Crystals of space group I4/mmm that contain beryllium and their densities

For 9 crystals of space group I4/mmm that contain beryllium, the densities were obtained from PBE calculations carried out with the unnamed plane-wave code, and the results are collected in the following table. The mean atomic mass given in the table is derived from the composition rather than from the calculations.

| crystal | density (g/cm³) | mean atomic mass (u) |
|---|---|---|
| Be | 1.91 | 9 |
| BeBr3 | 3.61 | 62 |
| BeGa3 | 5.72 | 55 |
| Be5H | 1.31 | 8 |
| BeC2 | 1.56 | 11 |
| ZnBe2O3 | 4.48 | 22 |
| BeCdF4 | 3.97 | 33 |
| ZnBe2Te2O | 4.57 | 59 |
| BeTe | 5.90 | 68 |

Among the crystals in the table, BeTe has the highest density, at 5.90 g/cm³, while Be5H has the lowest, at 1.31 g/cm³. A higher density is usually accompanied by a higher mean atomic mass in this table. Not every crystal fits. BeGa3 has a higher density than BeBr3 (5.72 g/cm³ against 3.61 g/cm³), but a lower mean atomic mass (55 u against 62 u). The difference in density between BeBr3 and BeGa3 is explained by the space the atoms occupy. The volume per atom of BeBr3 is 28.58 Å³ against 15.83 Å³, which more than offsets its heavier atoms.